# Comparison of formation energy and mean nearest-neighbour distance across crystals that contain antimony

The values of formation energy and mean nearest-neighbour distance shown here for 9 crystals that contain antimony come from PBE+D3(BJ) calculations carried out in Quantum ESPRESSO 7.5. The mean atomic mass was worked out from the formula of each crystal, not from the calculations.

| crystal | structure | formation energy (eV/atom) | mean nearest-neighbour distance (Å) | mean atomic mass (u) |
|---|---|---|---|---|
| SbPO4 | P2_1/m | −1.8790 | 1.629 | 36 |
| B4SbN3 | P-6m2 | 1.1928 | 1.727 | 26 |
| BiSbS3 | C2/m | −0.3902 | 2.571 | 85 |
| BiSbS3 | Cm | −0.3823 | 2.581 | 85 |
| Sb8Te9 | R-3m | −0.1110 | 3.020 | 125 |
| BiSbTe3 | P2_1/m | −0.1738 | 3.034 | 143 |
| BiSbI6 | P312 | −0.7389 | 3.044 | 137 |
| BiSbTe3 | P2/m | −0.1730 | 3.053 | 143 |
| NaSbTe2 | R-3m | −0.4490 | 3.097 | 100 |

The mean nearest-neighbour distance and the mean atomic mass go roughly together in this table, in that a larger mean nearest-neighbour distance usually comes with a higher mean atomic mass. This does not hold for NaSbTe2 and BiSbTe3 (P2_1/m). The mean nearest-neighbour distance of NaSbTe2 is larger (3.097 Å against 3.034 Å), but its mean atomic mass of 100 u is lower than the 143 u of BiSbTe3 (P2_1/m). In this set, SbPO4 has the smallest mean nearest-neighbour distance, at 1.629 Å, and NaSbTe2 the largest mean nearest-neighbour distance, at 3.097 Å.